**Densities of states near the Fermi level for a set of crystals of two elements**

For 13 crystals of two elements, the densities of states near the Fermi level were computed with PBE, using FLEUR. The results are given in the table. Structural relaxation was done beforehand with PBEsol. No calculation was needed for the mean atomic mass, since it follows from the formula.

| crystal | structure | mean atomic mass (u) | DOS within 0.2 eV of the Fermi level (states/eV per atom) |
|---|---|---|---|
| NbRu3 | Cu3Au type | 99 | 1.085 |
| AgAu3 | Cu3Au type | 175 | 0.261 |
| MgZn2 | cubic Laves | 52 | 0.235 |
| Ru3Mo | P6_3/mmc | 100 | 0.983 |
| FeCo4 | I4/mmm | 58 | 0.931 |
| LaTl2 | P6_3/mmc | 183 | 0.616 |
| Ni3Sn4 | C2/m | 93 | 0.396 |
| PtSn4 | Ccce | 134 | 0.340 |
| AlCu3 | Pmmn | 54 | 0.317 |
| CdAu | WC type | 155 | 0.317 |
| InSb | rock salt | 118 | 0.626 |
| Zn3In2 | R-3m | 85 | 0.282 |
| Zn2Al3 | C2/m | 42 | 0.354 |

The mean atomic mass and the density of states near the Fermi level do not appear to be related in any clear way for these crystals.